VASP calculations with PBEsol give the density, formation energy and volume per atom of the 18 crystals that contain nitrogen listed here.

| crystal | structure | density (g/cm³) | formation energy (eV/atom) | volume per atom (Å³) |
|---|---|---|---|---|
| BaSr2Si6N2O12 | P-3 | 3.895 | -2.77 | 13.00 |
| Y2Sc2InN5 | R3m | 5.921 | -1.52 | 12.69 |
| Hf2NbCN2 | Immm | 11.994 | -1.51 | 11.30 |
| Ti4MoN5 | P-6m2 | 6.195 | -1.46 | 9.58 |
| Sc2AlGaN4 | C2/m | 5.020 | -1.38 | 10.03 |
| Sc4AlGa2InN8 | Cm | 5.611 | -1.19 | 10.60 |
| Sc3AlN | Pm-3m | 3.486 | -1.17 | 16.75 |
| Ta2Nb3N5 | C2/m | 11.221 | -1.17 | 10.52 |
| Zr3Hf3C4N2 | P321 | 10.059 | -1.16 | 12.18 |
| Ta2NbCN2 | Pm | 11.918 | -1.01 | 11.49 |
| B6PN5 | Cm | 3.388 | -0.88 | 6.77 |
| TiVMo6N8 | P-3m1 | 8.509 | -0.86 | 9.59 |
| AlInB4N6 | Cm | 4.709 | -0.76 | 7.91 |
| Ca6TeCN2 | P4/mmm | 3.319 | -0.64 | 20.42 |
| Ge2SiN4 | P2_1/m | 4.650 | -0.55 | 11.70 |
| ScInB4N6 | P3m1 | 4.684 | -0.51 | 8.48 |
| W4Mo3N7 | P3m1 | 13.249 | -0.41 | 10.04 |
| InBN2 | P-6m2 | 5.542 | 0.94 | 11.51 |

Extremes of volume per atom: Ca6TeCN2 at 20.42 Å³ and B6PN5 at 6.77 Å³. No clear trend links the formation energy to the volume per atom for these crystals. A mean volume per atom of 8.67 Å³ holds for the 4 crystals that contain boron, compared with 12.13 Å³ for the others. Despite similar formation energies, -1.19 eV/atom and -1.17 eV/atom, the volume per atom of Sc4AlGa2InN8 (10.60 Å³) differs clearly from that of Sc3AlN (16.75 Å³).